Crystals of space group P-4m2: formation energy, longitudinal speed of sound and elastic constant C13

For 16 crystals of space group P-4m2 we list here the formation energy, longitudinal speed of sound and elastic constant C13, which were obtained from calculations with PBEsol, carried out in VASP 6.6.1.

| crystal | formation energy (eV/atom) | longitudinal speed of sound (km/s) | C13 (GPa) |
|---|---|---|---|
| TiAlN2 | −1.32 | 9.062 | 155.77 |
| ZrTiCo2As2 | −0.91 | 6.312 | 108.52 |
| MgHgS2 | −0.79 | 4.016 | 51.92 |
| ZrTiPd2Sn2 | −0.72 | 5.066 | 100.49 |
| MgHgSe2 | −0.70 | 3.437 | 43.05 |
| Zr2AlSb3 | −0.63 | 5.180 | 56.84 |
| Al3InAs2N2 | −0.54 | 6.106 | 76.65 |
| ZnCdTe2 | −0.38 | 3.467 | 38.22 |
| LiIn3Sb2Te2 | −0.32 | 3.137 | 24.84 |
| Al3GaSb2As2 | −0.24 | 4.942 | 46.17 |
| NbSi3C4 | 0.01 | 8.991 | 152.79 |
| GeSiC2 | 0.05 | 9.566 | 126.74 |
| LiAgGeN2 | 0.11 | 5.614 | 70.10 |
| SiGe2Pb | 0.22 | 3.975 | 41.03 |
| Si3Pb | 0.30 | 4.840 | 48.90 |
| SiGe2C | 0.50 | 6.692 | 70.48 |

Among these crystals the formation energy is highest for SiGe2C, at 0.50 eV/atom, and lowest for TiAlN2, at −1.32 eV/atom. No clear connection between the formation energy and the elastic constant C13 can be made out in this table.